Calculations with r2SCAN in the unnamed code give the minimum direct gap and surface energy of the 10 films that contain indium listed below.

| crystal | crystal structure | film | minimum direct gap (eV) | surface energy (J/m²) |
|---|---|---|---|---|
| InAs(10-10) | wurtzite | 11.2 Å | 0.9 | 0.5 |
| ScInCdO4(11-20) | R3m | 5.1 Å | 1.9 | 1.2 |
| GaInAs2(11-20) | P3m1 | 10.3 Å | 1.3 | 0.5 |
| GaInP2(110) | Pmn2_1 | 10.7 Å | 1.7 | 1.1 |
| YSc3InN5(110) | I4mm | 4.6 Å | 1.2 | 1.1 |
| GaIn3Te4(100) | I-42m | 4.1 Å | 0.9 | 0.2 |
| In3P2N(11-20) | P3m1 | 7.9 Å | 1.0 | 0.5 |
| InP(110) | zinc blende | 12.6 Å | 1.4 | 0.7 |
| YScInN3(110) | I4mm | 7.0 Å | 1.2 | 1.0 |
| AlIn4Sb3As2(11-20) | R3m | 9.0 Å | 1.1 | 0.5 |

In general, the minimum direct gap is larger where the surface energy is higher, though not in every case. The tendency does not hold for YSc3InN5(110) and InP(110). The surface energy of YSc3InN5(110) is higher (1.1 J/m² against 0.7 J/m²), but its minimum direct gap is smaller (1.2 eV against 1.4 eV).